For 11 crystals of three elements, the volume per atom, elastic constant C13 and elastic constant C44 were calculated with SevenNet-0 using SevenNet. The values are given below. No calculation is needed for the mean atomic mass, which is fixed by the formula of each crystal.

| crystal | volume per atom (Å³) | C13 (GPa) | C44 (GPa) | mean atomic mass (u) |
|---|---|---|---|---|
| NaAuHg (P-6m2) | 23.20 | 17 | 9.04 | 140 |
| Ni2PdPt (I4/mmm) | 13.35 | 197 | 94.55 | 105 |
| Ba2CuSe3 (P-6) | 39.83 | 16 | 6.92 | 96 |
| Zn2TeSe (P4/mmm) | 21.70 | 46 | 27.04 | 84 |
| Zr10Al3As3 (P-62m) | 20.50 | 76 | 24.67 | 76 |
| Rb3CuO2 (R-3c) | 24.44 | 18 | 3.13 | 59 |
| VIrO3 (R3c) | 10.77 | 186 | 62.77 | 58 |
| Be4CdS5 (I-4m2) | 16.38 | 62 | 28.65 | 31 |
| Al2PN (R-3m) | 11.72 | 103 | 48.31 | 25 |
| Si4GeC5 (R3m) | 10.83 | 94 | 101.25 | 25 |
| Mg6ZnO7 (I4/mmm) | 9.72 | 95 | 99.45 | 23 |

A higher elastic constant C44 mostly goes together with a smaller volume per atom in this table. Exceptions exist, such as Ni2PdPt compared with VIrO3. The elastic constant C44 of Ni2PdPt (94.55 GPa) is higher than that of VIrO3 (62.77 GPa), but its volume per atom (13.35 Å³) is larger than 10.77 Å³.